For 15 point defects in crystals that contain aluminium, the table lists the distance to the site's neighbours, change in volume per atom and maximum gap near the Fermi level as computed with LDA. I ran all calculations in VASP 6.6.1.

```
crystal     crystal structure                      defect  mean distance to neighbours (Å)  change in volume (%)  max. gap near the Fermi level (eV)
Al3GaSb4                P-4m2  Ge-doped, cell of 32 atoms                             2.45                  -1.4                                0.75
Al2Ga2InP5               Imm2                      10% Si                             2.28                  -0.7                                1.20
Al5GaSb6                 P3m1  Zn-doped, cell of 36 atoms                             2.59                  -0.5                                0.40
AlIn3O6                    R3  Sn-doped, cell of 40 atoms                             2.10                   0.5                                1.74
Mg2NbAlO6                  R3  Ge-doped, cell of 40 atoms                             1.94                   0.8                                3.50
Al2O3                    R-3c  Ga-doped, cell of 40 atoms                             1.97                   0.8                                5.97
GaAlN2                   P3m1  Ge-doped, cell of 36 atoms                             1.90                   1.1                                2.86
ScZnAlO4                  R3m  In-doped, cell of 28 atoms                             2.16                   1.2                                2.80
GaAl3N4                  P3m1   C-doped, cell of 32 atoms                             1.94                   1.2                                3.01
Al3As2P                  P3m1  Sn-doped, cell of 36 atoms                             2.62                   1.3                                1.25
GaAlP2                     Cm  In-doped, cell of 32 atoms                             2.49                   1.5                                1.41
LaScAlBiO6                 R3  Zn-doped, cell of 40 atoms                             2.05                   1.5                                3.02
AlGa2AsP2                P3m1  In-doped, cell of 24 atoms                             2.51                   2.0                                1.32
Al4Ga2As5P               P3m1  Te-doped, cell of 36 atoms                             2.68                   2.0                                0.87
ScAlInN3                 P3m1   S-doped, cell of 24 atoms                             2.35                   4.9                                1.49
```

As a rule, though not without exceptions, the crystals with a larger distance to the site's neighbours are those whose maximum gap near the Fermi level is smaller. An exception is found for Ga-doped Al2O3 and Ge-doped GaAlN2: the distance to the site's neighbours of Ga-doped Al2O3 is larger (1.97 Å against 1.90 Å), yet its maximum gap near the Fermi level is larger (5.97 eV against 2.86 eV). Ga-doped Al2O3 and C-doped GaAl3N4 have nearly the same distance to the site's neighbours (1.97 Å and 1.94 Å) but clearly different maximum gaps near the Fermi level (5.97 eV and 3.01 eV).